**Table of volume per atom and minimum direct gap for crystals of space group P-3m1**

The table below lists the volume per atom and minimum direct gap of 6 crystals of space group P-3m1, all calculated with rSCAN in GPAW.

| crystal | volume per atom (Å³) | minimum direct gap (eV) |
|---|---|---|
| Lu2SeO2 | 16.20 | 2.59 |
| SrAg2Te2 | 29.44 | 1.34 |
| SrAg2S2 | 22.32 | 1.23 |
| SrAg2Se2 | 24.88 | 0.96 |
| K2PdC2 | 23.54 | 1.58 |
| AlGaCu2O4 | 10.49 | 2.52 |

Lu2SeO2 has the largest minimum direct gap in the table, at 2.59 eV, and SrAg2Se2 has the smallest minimum direct gap, at 0.96 eV. Broadly, where the volume per atom is larger, the minimum direct gap is smaller. Compare Lu2SeO2 and AlGaCu2O4. Lu2SeO2 has the larger volume per atom, 16.20 Å³ against 10.49 Å³, yet the minimum direct gap of Lu2SeO2, at 2.59 eV, is larger than the 2.52 eV of AlGaCu2O4. Splitting the table, we find a mean minimum direct gap of 1.18 eV for the 3 crystals that contain strontium and of 2.23 eV for all others. Down the group, the minimum direct gap shows no steady trend: SrAg2S2 1.23 eV, SrAg2Se2 0.96 eV, SrAg2Te2 1.34 eV.